Below are the defect formation energy, maximum shift of a host atom and outward shift of the neighbours of 19 germanium vacancies, all computed with SevenNet-0 using SevenNet 0.13.0.

<table>
<tr><th>crystal</th><th>crystal structure</th><th>defect</th><th>defect formation energy (eV)</th><th>max. shift of a host atom (Å)</th><th>mean outward shift of neighbours (Å)</th></tr>
<tr><td>Si5Ge6Sn</td><td>P3m1</td><td>Ge vacancy (site 1 of 6), cell of 35 atoms</td><td>1.770</td><td>2.24</td><td>-0.7</td></tr>
<tr><td>Si5Ge3</td><td>Cm</td><td>Ge vacancy (site 3 of 3), cell of 31 atoms</td><td>1.704</td><td>2.13</td><td>-0.6</td></tr>
<tr><td>Ge3Sn</td><td>P6_3mc</td><td>Ge vacancy (next to 4 Ge), cell of 31 atoms</td><td>0.692</td><td>2.08</td><td>-0.6</td></tr>
<tr><td>GeSn</td><td>P-3m1</td><td>Ge vacancy (next to 1 Ge and 3 Sn), cell of 31 atoms</td><td>0.727</td><td>0.44</td><td>-0.4</td></tr>
<tr><td>Si2Ge3Sn</td><td>I-4m2</td><td>Ge vacancy (next to 4 Si), cell of 53 atoms</td><td>2.315</td><td>0.39</td><td>-0.4</td></tr>
<tr><td>SiGe3Sn2</td><td>P3m1</td><td>Ge vacancy (next to 1 Ge and 3 Sn), cell of 23 atoms</td><td>0.547</td><td>0.39</td><td>-0.4</td></tr>
<tr><td>Si5Ge2</td><td>R-3m</td><td>Ge vacancy (next to 1 Ge and 3 Si), cell of 41 atoms</td><td>2.129</td><td>0.36</td><td>-0.3</td></tr>
<tr><td>ZnGeO3</td><td>R-3</td><td>Ge vacancy, cell of 39 atoms</td><td>9.711</td><td>0.36</td><td>0.2</td></tr>
<tr><td>Si5Ge7</td><td>C2</td><td>Ge vacancy (next to 2 Ge and 2 Si), cell of 35 atoms</td><td>1.806</td><td>0.35</td><td>-0.3</td></tr>
<tr><td>Ge</td><td>I4_1/amd</td><td>Ge vacancy, +1% biaxial strain in the (001) plane, cell of 31 atoms</td><td>0.967</td><td>0.34</td><td>-0.3</td></tr>
<tr><td>Si9Ge5</td><td>C2</td><td>Ge vacancy (site 2 of 3), cell of 27 atoms</td><td>2.410</td><td>0.33</td><td>-0.3</td></tr>
<tr><td>Si7Ge5</td><td>Cm</td><td>Ge vacancy (site 2 of 5), cell of 23 atoms</td><td>2.075</td><td>0.32</td><td>-0.2</td></tr>
<tr><td>Si4Ge</td><td>R3m</td><td>Ge vacancy (site 1 of 2), cell of 29 atoms</td><td>2.276</td><td>0.29</td><td>-0.3</td></tr>
<tr><td>NiPdSiGe</td><td>P2_1/m</td><td>Ge vacancy, cell of 31 atoms</td><td>1.213</td><td>0.26</td><td>0.0</td></tr>
<tr><td>Si2GeO6</td><td>C2</td><td>Ge vacancy, cell of 35 atoms</td><td>12.512</td><td>0.21</td><td>-0.1</td></tr>
<tr><td>Si2GeN4</td><td>Pm</td><td>Ge vacancy (site 1 of 2), cell of 27 atoms</td><td>8.441</td><td>0.20</td><td>0.0</td></tr>
<tr><td>Ge2SiN4</td><td>Pm</td><td>Ge vacancy (site 1 of 4), cell of 41 atoms</td><td>8.511</td><td>0.18</td><td>0.0</td></tr>
<tr><td>Ge3N4</td><td>I-43d</td><td>Ge vacancy, cell of 27 atoms</td><td>8.316</td><td>0.09</td><td>0.0</td></tr>
<tr><td>Mg4SiGe</td><td>P4/mmm</td><td>Ge vacancy, cell of 23 atoms</td><td>1.991</td><td>0.04</td><td>0.0</td></tr>
</table>

A larger maximum shift of a host atom tends to go with a smaller outward shift of the neighbours. Compare the Ge vacancy in ZnGeO3 and the Ge vacancy in Si2GeO6: the maximum shift of a host atom of the Ge vacancy in ZnGeO3 is larger (0.36 Å against 0.21 Å), but its outward shift of the neighbours is larger (0.2 Å against -0.1 Å). Of all entries, the Ge vacancy in Si5Ge6Sn has the largest maximum shift of a host atom (2.24 Å) and the Ge vacancy in Mg4SiGe the smallest maximum shift of a host atom (0.04 Å). All defects are neutral. Their energies refer to atoms exchanged with the pure elements.